Listed here are 13 crystals of two elements together with their mean nearest-neighbour distance and density. The values were computed with PET-OMAD-S in UPET. The mean atomic mass in the table is not a result of the calculations. It follows directly from the chemical formula.

| crystal | structure | mean nearest-neighbour distance (Å) | mean atomic mass (u) | density (g/cm³) |
|---|---|---|---|---|
| SrS | rock salt | 2.9848 | 60 | 3.74 |
| Sr5Al9 | R-3m | 2.9525 | 49 | 3.29 |
| Au5As | R32 | 2.8725 | 177 | 17.02 |
| GeSb | rock salt | 2.8648 | 97 | 6.86 |
| Li13Sn5 | P-3m1 | 2.7747 | 38 | 3.61 |
| TaMo3 | R-3m | 2.7330 | 117 | 12.29 |
| TiRh | P4/mmm | 2.6670 | 75 | 8.69 |
| Pt2Ge | P6_3/mmc | 2.5782 | 154 | 16.89 |
| Ge11Pb3 | R3m | 2.5286 | 101 | 6.36 |
| Si7Pb | R3m | 2.3813 | 50 | 3.81 |
| Cu2Si | P4/nmm | 2.3632 | 52 | 6.86 |
| SnO2 | P2_1/c | 1.9883 | 50 | 6.01 |
| GeO2 | P3_221 | 1.7524 | 35 | 4.26 |

Among these crystals the density is highest for Au5As (17.02 g/cm³) and lowest for Sr5Al9 (3.29 g/cm³). A higher density mostly goes together with a higher mean atomic mass in this table. An exception is found in SnO2 and SrS: the density of SnO2 is higher (6.01 g/cm³ against 3.74 g/cm³), but its mean atomic mass of 50 u is lower than the 60 u of SrS. Although the atoms of SrS are heavier on average than those of SnO2, SrS has the lower density. This follows from its volume per atom, 26.59 Å³, compared with 13.88 Å³ for SnO2. Density is mean atomic mass over volume per atom, and here the difference in volume is the larger effect.